# Volume per atom and density across crystals that contain tungsten, computed values

This report covers 7 crystals that contain tungsten. Their volume per atom and density were obtained from PBE calculations carried out with VASP 6.6.1. The mean atomic mass is not a calculated property here. It is taken straight from the composition given by the formula.

```
crystal     structure  volume per atom (Å³)  density (g/cm³)  mean atomic mass (u)
WTe4            I-43m                 41.09             5.61                 138.8
WTe            P4/nmm                 28.05             9.22                 155.7
Cu2W            Pn-3m                 27.32             6.30                 103.6
W3C2           P6/mmm                 17.25            11.08                 115.1
GaW2           P6/mmm                 16.40            14.76                 145.8
WCl         NiAs type                 16.18            11.25                 109.6
Cu2W     antifluorite                 16.18            10.64                 103.6
```

Most crystals with a higher density show a smaller volume per atom, but this holds as a tendency rather than a rule. The tendency does not hold for GaW2 and Cu2W (antifluorite). The density of GaW2 is higher, 14.76 g/cm³ compared with 10.64 g/cm³, but its volume per atom, 16.40 Å³, is larger than that of Cu2W (antifluorite), 16.18 Å³. Although GaW2 has the larger volume per atom, it is the denser of the two because its atoms are heavier on average: 145.8 u against 103.6 u for Cu2W (antifluorite).